## Table of volume per atom, density and maximum atomic spin moment for crystals of space group Cmmm

The table below lists the volume per atom, density and maximum atomic spin moment of 6 crystals of space group Cmmm, calculated with vdW-DF-cx in SIESTA. Note on the columns: the mean atomic mass is obtained from the formula, not from the calculations.

| crystal | volume per atom (Å³) | density (g/cm³) | mean atomic mass (u) | max. spin moment of an atom (μB) |
|---|---|---|---|---|
| MgCoF4 | 11.606 | 3.8 | 27 | 2.671 |
| CdCoF4 | 13.560 | 5.0 | 41 | 2.667 |
| RuPbO4 | 12.923 | 8.0 | 62 | 1.117 |
| ZrV | 17.526 | 6.7 | 71 | 0.667 |
| RuPbSe4 | 26.656 | 6.5 | 104 | 0.001 |
| RuPbS4 | 22.373 | 5.4 | 73 | 0.001 |

Reading down the volume per atom column, the largest value is that of RuPbSe4, 26.656 Å³, and the smallest value is that of MgCoF4, 11.606 Å³. A larger volume per atom mostly goes with a higher mean atomic mass in this table. Compare CdCoF4 and RuPbO4: the volume per atom is 13.560 Å³ for CdCoF4 and 12.923 Å³ for RuPbO4, so CdCoF4 has the larger volume per atom. Its mean atomic mass, however, is lower: 41 u against 62 u. In the series RuPbO4 12.923 Å³, RuPbS4 22.373 Å³, RuPbSe4 26.656 Å³, one element moves down a group of the periodic table, and the volume per atom rises at each step.